Data set: crystals that contain bismuth and their minimum direct gaps

This exercise uses calculated data for 16 crystals that contain bismuth. The table gives minimum direct gaps, obtained with r2SCAN+D4 in VASP. The geometries used here come from an earlier relaxation with PBE+D3(BJ). The mean atomic masses require no calculation. They are taken from the formulas.

```json
[
  {"crystal": "Bi4Te5Se", "structure": "P2/m", "mean atomic mass (u)": 155.3, "minimum direct gap (eV)": 0.4},
  {"crystal": "Bi3SbTe6", "structure": "Cm", "mean atomic mass (u)": 151.4, "minimum direct gap (eV)": 0.3},
  {"crystal": "Bi4Sb2Te9", "structure": "C2/m", "mean atomic mass (u)": 148.5, "minimum direct gap (eV)": 0.3},
  {"crystal": "BiSbTe3", "structure": "Cm", "mean atomic mass (u)": 142.7, "minimum direct gap (eV)": 0.3},
  {"crystal": "InBi2SbTe6", "structure": "Pm", "mean atomic mass (u)": 142.0, "minimum direct gap (eV)": 0.7},
  {"crystal": "BiSb3Te6", "structure": "Pm", "mean atomic mass (u)": 134.0, "minimum direct gap (eV)": 0.2},
  {"crystal": "Bi2Se3", "structure": "Pnma", "mean atomic mass (u)": 131.0, "minimum direct gap (eV)": 1.2},
  {"crystal": "Bi2Se3", "structure": "R-3m", "mean atomic mass (u)": 131.0, "minimum direct gap (eV)": 0.4},
  {"crystal": "BiSb3Te3Se3", "structure": "R3m", "mean atomic mass (u)": 119.4, "minimum direct gap (eV)": 0.2},
  {"crystal": "BiSbSe3", "structure": "Pnma", "mean atomic mass (u)": 113.5, "minimum direct gap (eV)": 1.0},
  {"crystal": "GaBiTeSe2", "structure": "R3m", "mean atomic mass (u)": 112.8, "minimum direct gap (eV)": 0.8},
  {"crystal": "InBiSe3", "structure": "R3m", "mean atomic mass (u)": 112.1, "minimum direct gap (eV)": 1.0},
  {"crystal": "Ca4BiI5", "structure": "I4/mmm", "mean atomic mass (u)": 100.4, "minimum direct gap (eV)": 2.0},
  {"crystal": "Bi4BrCl3O4", "structure": "Amm2", "mean atomic mass (u)": 90.5, "minimum direct gap (eV)": 2.9},
  {"crystal": "BiClO", "structure": "P4/nmm", "mean atomic mass (u)": 86.8, "minimum direct gap (eV)": 3.4},
  {"crystal": "AlBiS3", "structure": "P3m1", "mean atomic mass (u)": 66.4, "minimum direct gap (eV)": 2.1}
]
```

Split the table into two groups. The 8 crystals that contain tellurium have a mean minimum direct gap of 0.4 eV. The others have a mean of 1.8 eV. There is a general trend between the minimum direct gap and the mean atomic mass. It is not strict, but a larger minimum direct gap mostly means a lower mean atomic mass. An exception to the trend: Bi4Te5Se has a larger minimum direct gap than BiSb3Te6 (0.4 eV against 0.2 eV), but a higher mean atomic mass (155.3 u against 134.0 u). Next, compare InBi2SbTe6 with BiSb3Te3Se3. This comparison also goes against the tendency. The minimum direct gap is 0.7 eV for InBi2SbTe6 and 0.2 eV for BiSb3Te3Se3, so the minimum direct gap of InBi2SbTe6 is larger. The mean atomic mass is 142.0 u for InBi2SbTe6 and 119.4 u for BiSb3Te3Se3. Thus the mean atomic mass of InBi2SbTe6 is higher than that of BiSb3Te3Se3.